## Change in volume per atom and distance to the site's neighbours computed for point defects in crystals that contain tellurium

Below are calculated values of the change in volume per atom and distance to the site's neighbours for 15 point defects in crystals that contain tellurium, obtained with rev-vdW-DF2 in VASP.

```
crystal     crystal structure                                            defect  change in volume (%)  mean distance to neighbours (Å)
Ge2As2Te5               P-3m1                        In-doped, cell of 36 atoms                  0.16                             3.04
GeSb4Te7                P-3m1                                          8.33% Ti                 −1.32                             2.86
YGe2SbTe5                P3m1                                            20% As                 −4.62                             2.77
MoTe2                P6_3/mmc                                          6.25% Sb                 −1.69                             2.75
SnSb2Te4                 R-3m                        Bi-doped, cell of 28 atoms                 −0.85                             3.15
Ge2Sb2Te5               P-3m1                        Ag-doped, cell of 36 atoms                 −1.28                             2.97
VMo3Te6S2                Pmm2                                          8.33% Bi                  0.34                             2.89
WMoTe2S2                P-6m2                        Cl-doped, cell of 24 atoms                  1.13                             2.55
ScGe2SbTe5               P3m1                         B-doped, cell of 36 atoms                 −0.43                             2.82
Mo4Te7Se                   Pm                                            25% Al                  3.41                             2.76
WMoTe4                  P-3m1                                          16.7% Bi                  3.13                             3.04
InSbTe2Se                 R3m                                            25% Mg                 −1.71                             2.90
GaGe2SbTe5               P3m1                                            20% Br                  2.35                             3.12
HfTe2               CdI2 type  25% Ta, −2.4% biaxial strain in the (0001) plane                 −0.66                             2.83
SnSb2Te2S2                R3m                         P-doped, cell of 28 atoms                 −2.52                             2.65
```

Within this table, the change in volume per atom and the distance to the site's neighbours show no clear relation to each other. For the 3 crystals that contain sulfur, the mean distance to the site's neighbours comes to 2.70 Å, and for the rest it comes to 2.92 Å.